We calculated the volume per atom and density of 8 crystals of space group P4mm with PBE, using VASP, and the results are collected in the table. The mean atomic mass comes straight from the formula and is not an outcome of the calculations.

| crystal | mean atomic mass (u) | volume per atom (Å³) | density (g/cm³) |
|---|---|---|---|
| InP2N3 | 36 | 12.7 | 4.78 |
| Mg2CdO3 | 35 | 15.7 | 3.69 |
| MnW2BiN | 129 | 16.4 | 13.05 |
| Ga2Ge3O | 62 | 18.1 | 5.70 |
| Cd3O2 | 74 | 21.7 | 5.65 |
| LiS3 | 26 | 24.2 | 1.77 |
| Mn2Te3S | 87 | 27.4 | 5.29 |
| Cd2S | 86 | 34.1 | 4.17 |

The density spans from 1.77 g/cm³ for LiS3 up to 13.05 g/cm³ for MnW2BiN. As a rule, though not a strict one, the crystals with a higher density are also those with a higher mean atomic mass.

One exception is Ga2Ge3O compared with Mn2Te3S. Although the density of Ga2Ge3O is higher, at 5.70 g/cm³ against 5.29 g/cm³, its mean atomic mass of 62 u is lower than the 87 u of Mn2Te3S. Density is the mean atomic mass over the volume per atom. The atoms of Mn2Te3S are heavier than those of Ga2Ge3O, but the volume per atom is larger by more, 27.4 Å³ against 18.1 Å³, and so Mn2Te3S ends up less dense.

The volumes from PBE are usually slightly larger than measured ones, and the densities therefore slightly lower.